Net spin moment per atom and formation energy of crystals that contain manganese

This entry collects net spin moment per atom and formation energy for 10 crystals that contain manganese. None of the values is measured: I calculated all of them in the unnamed plane-wave code with r2SCAN. These calculations say nothing about whether each crystal can be made. Some of them exist only on paper.

| crystal | structure | net moment per atom (μB) | formation energy (eV/atom) |
|---|---|---|---|
| MnFeNi6 | Cmmm | 1.357 | −0.183 |
| Mn2CdHgS4 | P3m1 | 1.250 | −0.794 |
| Mn2CdReGe2 | Cccm | 1.193 | 0.093 |
| LaMnO3 | R-3c | 0.800 | −3.016 |
| MnIn2F4 | I4/mmm | 0.714 | −2.187 |
| La2MnCoO6 | R-3 | 0.600 | −2.807 |
| Mg3MnZn2O6 | P3m1 | 0.417 | −2.273 |
| MnCu3Se2S2 | Cmm2 | 0.250 | −0.427 |
| Mn2PdIr | P4/mmm | 0.000 | −0.421 |
| MnCd3Te4 | Pmm2 | 0.000 | −0.576 |

I find no clear connection between net spin moment per atom and formation energy among these crystals.